A table of formation energy, density of states near the Fermi level and maximum atomic spin moment for crystals that contain ruthenium

This table gives calculated values of formation energy, density of states near the Fermi level and maximum atomic spin moment for 11 crystals that contain ruthenium. The calculations were done with LDA in VASP.

```
crystal,formation energy (eV/atom),DOS within 0.2 eV of the Fermi level (states/eV per atom),max. spin moment of an atom (μB)
Co2RuSi (Heusler),-0.059,1.6,1.09
AlNi2Ru (Heusler),-0.150,1.5,0.49
Fe7Ru (Im-3m),0.093,1.2,2.02
CoRu3 (Pmm2),0.055,1.0,0.00
SrRuO3 (I4/mcm),-2.212,0.8,0.59
CaRu2PbO6 (I-42m),-1.756,0.8,0.16
Co3RuSi4 (R3),-0.705,0.7,0.09
AuRuC2O6 (R-3),-1.076,0.5,0.61
La2AlRuO6 (Fm-3m),-3.095,0.4,0.00
Ba2TaRuO6 (P4/mmm),-2.838,0.4,0.33
La2MnRuO6 (Fm-3m),-2.686,0.3,2.46
```

The highest formation energy in this table is that of Fe7Ru, 0.093 eV/atom, while the lowest is that of La2AlRuO6, −3.095 eV/atom. In most cases, a crystal whose density of states near the Fermi level is higher also has a higher formation energy. Compared with Fe7Ru, Co2RuSi has the higher density of states near the Fermi level (1.6 states/eV per atom against 1.2 states/eV per atom), yet its formation energy of −0.059 eV/atom is lower than the 0.093 eV/atom of Fe7Ru. Comparing AlNi2Ru with CoRu3 gives another counter-example. Of the two, AlNi2Ru has the higher density of states near the Fermi level, 1.5 states/eV per atom rather than 1.0 states/eV per atom, and yet the formation energy of AlNi2Ru, −0.150 eV/atom, is lower than the 0.055 eV/atom found for CoRu3.